**Computed densities of states near the Fermi level for crystals that contain niobium**

For 16 crystals that contain niobium I calculated densities of states near the Fermi level with PBE. The runs were done in CP2K, and the results are in the table. The input structures are PBEsol-relaxed. Note on the mass column: it is determined by the formula and involves no calculation.

```
crystal       structure  DOS within 0.2 eV of the Fermi level (states/eV per atom)  mean atomic mass (u)
NbO2           fluorite                                                       1.14                  41.6
Nb3CrMoN5          P3m1                                                       0.45                  49.7
ZrNbNi2Si4         Pmmm                                                       0.89                  51.7
KNb2BiO6           Amm2                                                       0.39                  53.0
Nb3CN2            P-3m1                                                       0.44                  53.1
Nb5Al2C3           R-3m                                                       0.30                  55.5
ZrNbSi2          Pmc2_1                                                       0.46                  60.1
TaNb2N3            Amm2                                                       0.09                  68.1
TaNb2N3           P-3m1                                                       0.42                  68.1
ZrNbPb2O6          P4mm                                                       0.30                  69.5
NbCo2       cubic Laves                                                       1.57                  70.3
TiNb               Pmmn                                                       1.14                  70.4
Nb2InC         P6_3/mmc                                                       0.43                  78.2
Ta3Nb2C5           Immm                                                       0.33                  78.9
NbW2Ge6            C222                                                       0.33                  99.6
TaNbW2Mo2          Amm2                                                       0.48                 138.9
```

I see no consistent connection between density of states near the Fermi level and mean atomic mass in these data. The density of states near the Fermi level of NbCo2 is the highest in the set (1.57 states/eV per atom), and that of TaNb2N3 (Amm2) is the lowest (0.09 states/eV per atom).